### Computed density, formation energy and density of states near the Fermi level for a set of crystals that contain nitrogen

The table lists the density, formation energy and density of states near the Fermi level of 11 crystals that contain nitrogen, all calculated with PBEsol in GPAW.

```
crystal,density (g/cm³),formation energy (eV/atom),DOS within 0.2 eV of the Fermi level (states/eV per atom)
VWN (P4/nmm),12.6,-0.4663,0.44
HfTi3N4 (P4/mmm),7.9,-1.8709,0.40
AlBSbN (P3m1),5.0,-0.2155,0.11
Pb2NCl (P-4m2),7.6,0.0628,0.48
Hf4CN2 (I4/mmm),13.4,-1.3951,0.46
ZrHf2TiN4 (P2/m),10.4,-1.8858,0.36
Zr3HfN4 (I4/mmm),9.1,-1.9500,0.31
Ta4N5 (I4/m),13.3,-1.2532,0.17
Zr2HfN3 (Immm),9.6,-1.9460,0.32
Nb2MoN3 (P-3m1),8.7,-0.8780,0.56
ZrTiN2 (R-3m),6.6,-1.8906,0.39
```

The formation energy does not follow the density in any clear way within this set. Hf4CN2 has the highest density in the table, 13.4 g/cm³, and AlBSbN has the lowest, at 5.0 g/cm³.